## Reading a table of point defects in crystals that contain silicon: change in volume per atom and distance to the site's neighbours

Here 17 point defects in crystals that contain silicon are set out with their change in volume per atom and distance to the site's neighbours. None of these figures is measured: each was computed with MACE-MPA-0 in MACE 0.3.16.

| crystal | crystal structure | defect | change in volume (%) | mean distance to neighbours (Å) |
|---|---|---|---|---|
| Ni4Pt4Si5Ge3 | Pm | Co-doped, cell of 32 atoms | -0.23 | 2.572 |
| SiSn | Cm | As-doped, cell of 32 atoms | -1.38 | 2.575 |
| CoSi | CsCl type | Zn-doped, cell of 32 atoms | 1.88 | 2.483 |
| W2Si3Ge | Aem2 | 5.56% Al | 0.48 | 2.662 |
| TiSi | Pnma | 12.5% Sc | 2.72 | 2.682 |
| SiO2 | P3_121 | B-doped, cell of 27 atoms | -0.35 | 1.474 |
| In2Si2O7 | Fd-3m | Ga-doped, cell of 44 atoms | 2.24 | 1.990 |
| SiGeSn2O8 | Cmmm | Bi-doped, cell of 24 atoms | 3.54 | 2.183 |
| SiC | Cm | B-doped, cell of 32 atoms | -2.08 | 1.754 |
| Mg2SiGeN4 | Pc | S-doped, cell of 32 atoms | 3.96 | 2.282 |
| Si3N4 | Fd-3m | Ge-doped, cell of 28 atoms | 1.24 | 1.968 |
| Ta3SiGe5 | C2 | Nb-doped, cell of 27 atoms | 0.11 | 2.780 |
| ZnCu2SiS4 | Pmn2_1 | Ge-doped, cell of 32 atoms | 0.89 | 2.268 |
| MnSiN2 | Pna2_1 | Bi-doped, cell of 32 atoms | 3.83 | 2.269 |
| TiPtSi | half-Heusler | Ir-doped, cell of 24 atoms | -0.14 | 2.538 |
| TaIrSi | Pnma | Pd-doped, cell of 24 atoms | -0.17 | 2.433 |
| LaSi2 | I4_1/amd | Ge-doped, cell of 30 atoms | 0.68 | 2.484 |

Knowing the distance to the site's neighbours of a crystal in this table tells us little about its change in volume per atom. The distance to the site's neighbours hardly distinguishes Ge-doped ZnCu2SiS4 (2.268 Å) from Bi-doped MnSiN2 (2.269 Å), yet their changes in volume per atom differ markedly, at 0.89 % and 3.83 %.